**A table of minimum direct gaps for crystals of space group Imm2**

The table lists the calculated minimum direct gaps of 12 crystals of space group Imm2, obtained at the PBE level with CP2K. The structures used here had first been relaxed with PBEsol. The column of mean atomic masses derived from the formulas, not from the calculations.

```
crystal    minimum direct gap (eV)  mean atomic mass (u)
Zn3Te2Se                      1.09                 88.39
Al4GaSb5                      1.14                 78.65
Si2Ge3Sn                      0.64                 65.46
GaIn2P3                       0.87                 65.38
Ga3As2P                       0.87                 65.00
Zn2CdO3                       0.18                 48.53
Zn2GeO3                       0.93                 41.90
BaSrTi2O6                     2.05                 41.67
ZrHfTi2O8                     2.52                 41.12
YScAlN3                       1.09                 33.81
AlB2AsP2                      0.32                 30.91
Al3P2N                        0.35                 26.15
```

There was no obvious pattern connecting the mean atomic mass to the minimum direct gap in this set. For the 4 crystals that contain oxygen, the average minimum direct gap was 1.42 eV. The remaining crystals averaged 0.80 eV. Although the mean atomic mass of Zn2GeO3 (41.90 u) was close to that of ZrHfTi2O8 (41.12 u), their minimum direct gaps differed markedly, at 0.93 eV and 2.52 eV.